The table below lists the density of states near the Fermi level, density and volume per atom of 17 crystals that contain gold, calculated with PBE in GPAW. The mean atomic mass given in the table is not a calculated quantity. It follows directly from the chemical formula.

```
crystal     structure  DOS within 0.2 eV of the Fermi level (states/eV per atom)  density (g/cm³)  volume per atom (Å³)  mean atomic mass (u)
Cs2AlAuI6      P4/mmm                                                      0.104              5.1                  41.0                125.12
InAuSb2         P-4m2                                                      0.524              7.0                  33.0                138.83
InAuSn2         P-3m1                                                      0.372              8.3                  27.3                137.30
In2AuSn2         C2/c                                                      0.468              8.5                  25.8                132.81
AuSn3           Fm-3m                                                      0.474              9.2                  25.0                138.28
GaAuTe2          R-3m                                                      0.520              8.7                  24.9                130.47
AuRhPb4          I422                                                      0.537             12.6                  24.8                188.11
Ag2AuSn          Pmm2                                                      0.273             11.3                  19.5                132.85
YAu2P2         I4/mmm                                                      0.422              9.5                  19.1                108.96
Li2Cd4AgAu        R3m                                                      0.291              8.5                  18.8                 96.05
Li2ZnCd4Au        R3m                                                      0.282              8.1                  18.5                 90.73
Cu3Au3Sn2       P-6m2                                                      0.282             12.0                  17.6                127.37
Li2InAu         F-43m                                                      0.313              7.7                  17.5                 81.42
LiAu             P2/m                                                      0.278             10.4                  16.2                101.95
Li3Au           Fm-3m                                                      0.330              5.7                  15.8                 54.45
Zn2AuPd       Heusler                                                      0.319             11.8                  15.3                108.54
Ni2AuSn       Heusler                                                      0.557             12.0                  14.9                108.27
```

On the whole, a larger volume per atom is accompanied by a higher mean atomic mass. Cs2AlAuI6 and AuRhPb4 go against this tendency. Cs2AlAuI6 has the larger volume per atom of the two (41.0 Å³ against 24.8 Å³). Yet its mean atomic mass is lower: 125.12 u against 188.11 u. The comparison of Li2ZnCd4Au with Zn2AuPd gives a further exception. With 18.5 Å³, the volume per atom of Li2ZnCd4Au is larger than the 15.3 Å³ of Zn2AuPd, whereas the mean atomic mass of Li2ZnCd4Au, at 90.73 u, is lower than that of Zn2AuPd, at 108.54 u. Cs2AlAuI6 shows the largest volume per atom in the set, 41.0 Å³, while the smallest volume per atom, 14.9 Å³, is found for Ni2AuSn.